Computed mean nearest-neighbour distance, density of states near the Fermi level and work function of films with (311) faces

This table records the calculated mean nearest-neighbour distance, density of states near the Fermi level and work function for 14 films with (311) faces. All calculations were done with PBEsol in the unnamed code.

```
crystal,crystal structure,film,mean nearest-neighbour distance (Å),DOS within 0.2 eV of the Fermi level (states/eV per atom),work function (eV)
Al2Pt(311),antifluorite,3.6 Å,2.412,0.68,4.30
Al3InPt2(311),–,"7 Å, In at the surface",2.509,0.53,4.37
MnNi3(311),Cu3Au type,5.3 Å,2.397,1.35,4.52
Cu(311),fcc,10.7 Å,2.469,0.29,4.57
AlNi3(311),Cu3Au type,6.4 Å,2.398,1.07,4.59
GaFe3(311),Cu3Au type,4.3 Å,2.382,0.84,4.60
Co3Rh(311),Cu3Au type,5.4 Å,2.407,1.36,4.61
Rh4Ru(311),–,"11 Å, Ru at the surface",2.588,1.54,4.81
Ni3Ge(311),Cu3Au type,4.3 Å,2.336,1.10,4.83
Rh(311),fcc,9.1 Å,2.597,1.49,4.94
Ni3Si(311),Cu3Au type,4.2 Å,2.240,1.02,4.98
InPt3(311),Cu3Au type,7.2 Å,2.702,0.84,4.99
CuAu3(311),Cu3Au type,7.2 Å,2.626,0.28,5.02
PtRh4(311),–,"11 Å, Pt at the surface",2.642,1.36,5.42
```

In this table, the work function and the density of states near the Fermi level showed no clear relation. The 4 crystals that contain rhodium had a mean density of states near the Fermi level of 1.44 states/eV per atom, against 0.80 states/eV per atom for the remaining crystals. For Ni3Si(311) and CuAu3(311), the work function was almost the same (4.98 eV and 5.02 eV), while the density of states near the Fermi level was clearly different (1.02 states/eV per atom and 0.28 states/eV per atom).